Calculated values of refractive index, effective electron mass, heat capacity at 300 K and effective hole mass are given for 13 crystals of space group I-4. All calculations were carried out in VASP at the PBEsol level.

```
crystal     long-wavelength refractive index  electron mass (mₑ)  isobaric heat capacity at 300 K (J/(K·mol of atoms))  hole mass (mₑ)
ZnGa2Se4                                2.83                0.13                                                 23.70             0.3
AlInCdSe4                               2.71                0.14                                                 23.58             0.3
ZnAlInSe4                               2.74                0.14                                                 23.47             0.3
Li2GaInTe4                              2.73                0.21                                                 23.46             0.4
ZnAlGaSe4                               2.69                0.16                                                 23.30             0.3
Li2AlGaTe4                              2.63                0.49                                                 23.10             0.4
HfSnS4                                  2.41                0.61                                                 22.87             1.0
AlGaHgS4                                2.55                0.21                                                 22.21             0.4
AlGaCdS4                                2.39                0.23                                                 22.09             0.5
Al2CuAgS4                               2.56                0.21                                                 21.88             0.7
InPS4                                   2.44                0.35                                                 21.71             0.8
WMoPb2O8                                2.30                1.09                                                 20.07             1.4
BaW2PbO8                                2.07                1.14                                                 19.93             2.8
```

The heat capacity at 300 K ranges from 19.93 J/(K·mol of atoms) for BaW2PbO8 to 23.70 J/(K·mol of atoms) for ZnGa2Se4. In general, a higher heat capacity at 300 K goes with a higher refractive index in this table, although the relation does not hold for every pair. Against this tendency, the refractive index of HfSnS4 (2.41) is lower than that of Al2CuAgS4 (2.56), even though the heat capacity at 300 K of HfSnS4 (22.87 J/(K·mol of atoms)) is higher than that of Al2CuAgS4 (21.88 J/(K·mol of atoms)). Likewise, a higher heat capacity at 300 K is obtained for AlGaCdS4 than for InPS4 (22.09 J/(K·mol of atoms) against 21.71 J/(K·mol of atoms)), while the refractive index of AlGaCdS4, at 2.39, is lower than the 2.44 computed for InPS4. A mean heat capacity at 300 K of 23.51 J/(K·mol of atoms) is obtained for the 4 crystals that contain selenium, compared with 21.92 J/(K·mol of atoms) for the others.

Whether each of these crystals can actually be made is not established by such calculations, and some are known only on paper.